Calculated densities of states near the Fermi level of crystals of space group P-4m2

For 20 crystals of space group P-4m2, the table gives the densities of states near the Fermi level. These are calculated values, obtained with PBEsol in Quantum ESPRESSO. Unlike the other columns, the mean atomic mass needs no calculation of this kind, since the formula alone fixes it.

| crystal | DOS within 0.2 eV of the Fermi level (states/eV per atom) | mean atomic mass (u) |
|---|---|---|
| Nb2Co3Ru3 | 1.069 | 83.2 |
| Ni3Pt3As2 | 1.026 | 113.9 |
| Ni3Pt3Sb2 | 0.901 | 125.6 |
| Ni3Pt3P2 | 0.874 | 102.9 |
| Fe3Co2Ni3 | 0.750 | 57.7 |
| HfNbS4 | 0.746 | 66.6 |
| MnFeNi3Pt3 | 0.740 | 109.0 |
| TiAlTlAs2 | 0.713 | 85.8 |
| TiNbO4 | 0.702 | 34.1 |
| TiCo3Ir3Mo | 0.661 | 112.2 |
| Mg2Co3Ni3C2 | 0.609 | 42.6 |
| Ni2NCl | 0.519 | 41.7 |
| GaSbP2 | 0.495 | 63.4 |
| W7Mo | 0.397 | 172.9 |
| NbAl2W5 | 0.295 | 133.3 |
| SiPb3 | 0.269 | 162.4 |
| Ga4Sb3N | 0.221 | 82.3 |
| GaInBi2 | 0.121 | 150.6 |
| Ge3Pb | 0.119 | 106.3 |
| InBAs2 | 0.046 | 68.9 |

If we sort the crystals by mean atomic mass, their density of states near the Fermi level follows no clear pattern. Of all the crystals in the table, Nb2Co3Ru3 has the highest density of states near the Fermi level, 1.069 states/eV per atom, and InBAs2 the lowest, 0.046 states/eV per atom.

Along Ni3Pt3P2 0.874 states/eV per atom, Ni3Pt3As2 1.026 states/eV per atom, Ni3Pt3Sb2 0.901 states/eV per atom, where a single element moves down its group, the density of states near the Fermi level changes direction on the way. If we take the 4 crystals that contain platinum, their density of states near the Fermi level averages 0.885 states/eV per atom. For the rest of the table the average is 0.483 states/eV per atom.